**Poisson's ratio and formation energy of crystals that contain iron**

For 18 crystals that contain iron, the table gives the Poisson's ratio and formation energy as calculated with MACE-MPA-0 in MACE 0.3.16.

| crystal | structure | Poisson's ratio | formation energy (eV/atom) |
|---|---|---|---|
| Fe3Pd | Cu3Au type | 0.37 | 0.0603 |
| TaFeSb | half-Heusler | 0.36 | -0.1651 |
| FeNiBi2 | Cmmm | 0.36 | 0.2843 |
| Fe3W | Fm-3m | 0.34 | 0.0705 |
| AlFeNiRu | F-43m | 0.34 | -0.3048 |
| Fe3NiAg2Pt6 | C2/m | 0.33 | -0.0698 |
| K2FeCoSe4 | C2 | 0.33 | -0.6261 |
| Fe2Ni3Pt3 | P-4m2 | 0.32 | -0.1888 |
| Zr6FeTeS | P-6 | 0.32 | -0.6384 |
| FeCo2S4 | spinel | 0.31 | -0.4303 |
| Ti2FePt3 | R-3m | 0.30 | -0.5204 |
| TaAlFe2 | Heusler | 0.29 | -0.4187 |
| MnFeNi5Pt | Pmmm | 0.29 | -0.1506 |
| CaMg9FeCo | P-6m2 | 0.26 | 0.1122 |
| Mn5Fe3 | I4/mmm | 0.25 | 0.0115 |
| FeN | rock salt | 0.25 | 0.2128 |
| Fe6CoNiB8 | C2 | 0.25 | -0.3438 |
| Fe2SiGe | P2_1 | 0.23 | -0.2823 |

No consistent trend links the Poisson's ratio to the formation energy among the crystals listed. With 0.2843 eV/atom, FeNiBi2 tops the table in formation energy, and Zr6FeTeS comes last with -0.6384 eV/atom.